Calculated maximum atomic spin moments of crystals of three elements

For 7 crystals of three elements, the maximum atomic spin moments were calculated with PBEsol, using PySCF. The table collects the results. The geometries are those obtained by relaxing each crystal with r2SCAN. The column of mean atomic masses is derived from the formulas rather than computed.

```
crystal	structure	max. spin moment of an atom (μB)	mean atomic mass (u)
MnAlFe2	Heusler	2.11	48
LaFeO3	cubic perovskite	3.12	49
Mn2AlCo	F-43m	3.46	49
MnAlNi2	Heusler	3.60	50
K3MoBr6	Fm-3m	2.89	69
MnAlRu2	Heusler	2.71	71
K3MoI6	Fm-3m	2.96	97
```

In this table, the maximum atomic spin moment and the mean atomic mass show no clear relation. The maximum atomic spin moment ranges from 2.11 μB for MnAlFe2 to 3.60 μB for MnAlNi2.